Calculated Poisson's ratio, longitudinal speed of sound, shear modulus and bulk modulus of crystals that contain phosphorus

The following table gives calculated values for the Poisson's ratio, longitudinal speed of sound, shear modulus and bulk modulus of 7 crystals that contain phosphorus. The calculations were carried out in SIESTA 5.4.2 with revPBE+D3(BJ).

<table>
<tr><th>crystal</th><th>Poisson's ratio</th><th>longitudinal speed of sound (km/s)</th><th>shear modulus (GPa)</th><th>bulk modulus (GPa)</th></tr>
<tr><td>In3SbAsP (Imm2)</td><td>0.3091</td><td>4.02</td><td>24</td><td>54.8</td></tr>
<tr><td>In4As3P (P-43m)</td><td>0.3080</td><td>4.17</td><td>26</td><td>58.5</td></tr>
<tr><td>In4SbP3 (P-43m)</td><td>0.3067</td><td>4.32</td><td>26</td><td>59.0</td></tr>
<tr><td>In2AsP (P-4m2)</td><td>0.3040</td><td>4.39</td><td>28</td><td>62.0</td></tr>
<tr><td>In4AsP3 (P-43m)</td><td>0.3030</td><td>4.54</td><td>29</td><td>63.5</td></tr>
<tr><td>InP (zinc blende)</td><td>0.3021</td><td>4.78</td><td>31</td><td>67.2</td></tr>
<tr><td>Ga3SbAsP (Imm2)</td><td>0.2564</td><td>4.97</td><td>41</td><td>70.2</td></tr>
</table>

Among these crystals, the longitudinal speed of sound is highest for Ga3SbAsP and lowest for In3SbAsP, with values of 4.97 km/s and 4.02 km/s respectively. There is no exception here: the sequence by Poisson's ratio is the sequence by longitudinal speed of sound read backwards.